## Computed Debye temperature and longitudinal speed of sound for a set of crystals that contain aluminium

This entry collects Debye temperature and longitudinal speed of sound for 13 crystals that contain aluminium. The values come from PET-OMat-S calculations carried out in UPET.

```json
[
  {"crystal": "YAl3Ag2", "structure": "P6/mmm", "elastic Debye temperature (K)": 327, "longitudinal speed of sound (km/s)": 4.99},
  {"crystal": "Al6Sb4AsP", "structure": "Pm", "elastic Debye temperature (K)": 313, "longitudinal speed of sound (km/s)": 5.02},
  {"crystal": "Al4AsP3", "structure": "Pm-3m", "elastic Debye temperature (K)": 479, "longitudinal speed of sound (km/s)": 6.67},
  {"crystal": "Al3Cu", "structure": "C2/m", "elastic Debye temperature (K)": 372, "longitudinal speed of sound (km/s)": 5.81},
  {"crystal": "AlCuTeS", "structure": "I2_12_12_1", "elastic Debye temperature (K)": 289, "longitudinal speed of sound (km/s)": 4.64},
  {"crystal": "Al10WMo", "structure": "P321", "elastic Debye temperature (K)": 598, "longitudinal speed of sound (km/s)": 7.49},
  {"crystal": "Al4Ni2AgRu", "structure": "R-3m", "elastic Debye temperature (K)": 411, "longitudinal speed of sound (km/s)": 5.80},
  {"crystal": "AlCoNi", "structure": "I4mm", "elastic Debye temperature (K)": 439, "longitudinal speed of sound (km/s)": 5.92},
  {"crystal": "YSc3AlInN6", "structure": "Cm", "elastic Debye temperature (K)": 648, "longitudinal speed of sound (km/s)": 7.64},
  {"crystal": "Al3GaB2AsP5", "structure": "Cm", "elastic Debye temperature (K)": 548, "longitudinal speed of sound (km/s)": 7.44},
  {"crystal": "MnAlCo2", "structure": "Pm-3m", "elastic Debye temperature (K)": 532, "longitudinal speed of sound (km/s)": 6.59},
  {"crystal": "AlGa2Cd3As3Se3", "structure": "Cm", "elastic Debye temperature (K)": 249, "longitudinal speed of sound (km/s)": 4.09},
  {"crystal": "ScAl2GaN4", "structure": "P3m1", "elastic Debye temperature (K)": 678, "longitudinal speed of sound (km/s)": 8.46}
]
```

On the whole, the longitudinal speed of sound tends to be higher where the Debye temperature is higher. Compare YAl3Ag2 and Al6Sb4AsP: the Debye temperature is higher for YAl3Ag2 (327 K as opposed to 313 K), yet the longitudinal speed of sound of YAl3Ag2 is lower, at 4.99 km/s against 5.02 km/s. Of the crystals listed, ScAl2GaN4 has the highest longitudinal speed of sound (8.46 km/s) and AlGa2Cd3As3Se3 the lowest (4.09 km/s).